Computed work function and density of states near the Fermi level for films that contain tungsten

Below are 6 films that contain tungsten, each with its work function and density of states near the Fermi level as calculated with PBEsol in VASP.

\begin{tabular}{lrrrr}
\hline
crystal & crystal structure & film & work function (eV) & DOS within 0.2 eV of the Fermi level (states/eV per atom) \\
\hline
WP(11-20) & WC type & 9.6 Å & 4.79 & 0.7 \\
WSiGe(100) & C2/m & 8.3 Å & 4.52 & 0.5 \\
WMoSi4(110) & C2/m & 5.9 Å & 5.00 & 0.6 \\
Nb2W5(001) & C2/m & 15.7 Å & 3.96 & 0.7 \\
WMo2(010) & C2/m & 6.6 Å & 4.84 & 1.0 \\
NbW2Si6(001) & Fmmm & 6.8 Å & 4.53 & 0.6 \\
\hline
\end{tabular}

Of all entries, WMoSi4(110) reaches the largest work function (5.00 eV), while Nb2W5(001) shows the smallest (3.96 eV). We find no clear link between the work function and the density of states near the Fermi level in this set.